## The Poisson's ratio, volume per atom, Debye temperature and bulk modulus of crystals of space group P4mm

The table below gives the Poisson's ratio, volume per atom, Debye temperature and bulk modulus of 13 crystals of space group P4mm, calculated with MACE-MPA-0 in MACE.

<table>
<tr><th>crystal</th><th>Poisson's ratio</th><th>volume per atom (Å³)</th><th>elastic Debye temperature (K)</th><th>bulk modulus (GPa)</th></tr>
<tr><td>Al9CuAgIr</td><td>0.42</td><td>15.2</td><td>241.6</td><td>104</td></tr>
<tr><td>MnFeCoPt</td><td>0.34</td><td>13.2</td><td>334.2</td><td>183</td></tr>
<tr><td>Ti2CuAg</td><td>0.34</td><td>15.9</td><td>313.2</td><td>109</td></tr>
<tr><td>CeCu2BiSe2O2</td><td>0.32</td><td>17.8</td><td>232.6</td><td>65</td></tr>
<tr><td>Al3NiPtRu</td><td>0.32</td><td>13.4</td><td>409.0</td><td>189</td></tr>
<tr><td>TiAlCoAg</td><td>0.31</td><td>14.6</td><td>379.6</td><td>124</td></tr>
<tr><td>TaAlCoCu</td><td>0.31</td><td>13.4</td><td>390.3</td><td>181</td></tr>
<tr><td>K2Ca2SbAs</td><td>0.28</td><td>35.5</td><td>213.5</td><td>25</td></tr>
<tr><td>Ti2SnPbO6</td><td>0.26</td><td>14.6</td><td>343.5</td><td>68</td></tr>
<tr><td>Ta4PBr</td><td>0.26</td><td>19.8</td><td>207.6</td><td>59</td></tr>
<tr><td>Mn2FeNi4Pt</td><td>0.26</td><td>12.1</td><td>418.2</td><td>151</td></tr>
<tr><td>TiVCN</td><td>0.24</td><td>9.4</td><td>853.5</td><td>267</td></tr>
<tr><td>VSiGe</td><td>0.23</td><td>13.7</td><td>548.0</td><td>145</td></tr>
</table>

At 267 GPa, the bulk modulus of TiVCN is the highest in the table. The bulk modulus of K2Ca2SbAs, at 25 GPa, is the lowest. Crystals with a higher bulk modulus tend to have a smaller volume per atom.

One departure from the tendency involves Al3NiPtRu and Mn2FeNi4Pt. Although Al3NiPtRu has the higher bulk modulus of the two, at 189 GPa against 151 GPa, its volume per atom of 13.4 Å³ is larger than the 12.1 Å³ of Mn2FeNi4Pt. Another exception is found for Ti2CuAg and Ti2SnPbO6. Of the two, Ti2CuAg has the higher bulk modulus, at 109 GPa against 68 GPa, but its volume per atom (15.9 Å³) is larger than that of Ti2SnPbO6 (14.6 Å³). The 3 crystals that contain platinum have a mean bulk modulus of 174 GPa, against 115 GPa for the rest.

Whether every crystal listed here can actually be made is not established by these calculations. Some are known only on paper.